Drude plasma energy and c-axis product of resistivity and mean free path of crystals of two elements

For 9 crystals of two elements, we calculated the Drude plasma energy and c-axis product of resistivity and mean free path with WC, using FLEUR. The results are collected in the following table. The crystal structures had been relaxed with PBEsol before these calculations.

```
crystal        Drude plasma energy (eV)  c-axis product of resistivity and mean free path (×10⁻¹⁶ Ω m²)
MgAg (R-3m)                         8.3                                                           8.899
LiCu (P4/mmm)                       7.7                                                           8.819
CuMo (P4/mmm)                       7.6                                                          12.093
CuIr (P4/mmm)                       7.5                                                           5.270
CuRh (R-3m)                         7.0                                                           5.374
TiAl (P4/mmm)                       4.9                                                          10.194
MoC (WC type)                       4.3                                                          18.504
ZrH2 (I4/mmm)                       3.7                                                          17.772
WC (WC type)                        3.3                                                          27.891
```

The Drude plasma energy is highest for MgAg (8.3 eV) and lowest for WC (3.3 eV). On the whole, a larger c-axis product of resistivity and mean free path tends to come with a lower Drude plasma energy. This does not hold for MgAg and CuIr. The c-axis product of resistivity and mean free path of MgAg is larger (8.899 ×10⁻¹⁶ Ω m² against 5.270 ×10⁻¹⁶ Ω m²), but its Drude plasma energy of 8.3 eV is higher than the 7.5 eV of CuIr.